This table reports calculated ionisation energy and electron affinity for 13 films that contain indium. The calculations used HSE06@PBE in GPAW. Geometries were taken from a prior relaxation with PBEsol.

```
crystal           crystal structure                    film  ionisation energy (eV)  electron affinity (eV)
YAl2InN4(010)                     –  12 Å, Y at the surface                     3.8                    1.92
InAlN2(110)                  P4/mmm                   4.4 Å                     4.5                    3.36
AlIn2Sb3(11-20)                P3m1                   4.5 Å                     5.2                    3.47
GaInAsP(010)                     Pm                  18.3 Å                     5.4                    3.78
Al2GaIn2As5(010)                 Cm                   8.3 Å                     5.5                    3.72
InP(110)                zinc blende                   8.4 Å                     5.6                    3.68
GaInN2(010)                  Pmc2_1                  17.5 Å                     5.9                    4.44
InBiS3(010)                  P2_1/m                   5.8 Å                     5.9                    3.99
AlInP2(010)                      Cm                   6.0 Å                     6.0                    4.12
GaInS2(100)                  Pmn2_1                   7.5 Å                     6.4                    4.27
In2O3(0001)                    R-3c                   4.9 Å                     6.8                    4.12
RbInBr4(010)                 P2_1/c                   3.6 Å                     7.2                    3.62
In2Ge2O7(110)                  C2/m                  15.7 Å                     8.8                    5.36
```

The data show a tendency for the ionisation energy to be higher in crystals whose electron affinity is larger. The tendency does not hold for GaInN2(010) relative to RbInBr4(010): with 4.44 eV against 3.62 eV, GaInN2(010) has the larger electron affinity, but its ionisation energy of 5.9 eV is lower than that of RbInBr4(010), 7.2 eV. With 5.36 eV, In2Ge2O7(110) shows the largest electron affinity of the crystals listed, whereas YAl2InN4(010) shows the smallest electron affinity, 1.92 eV.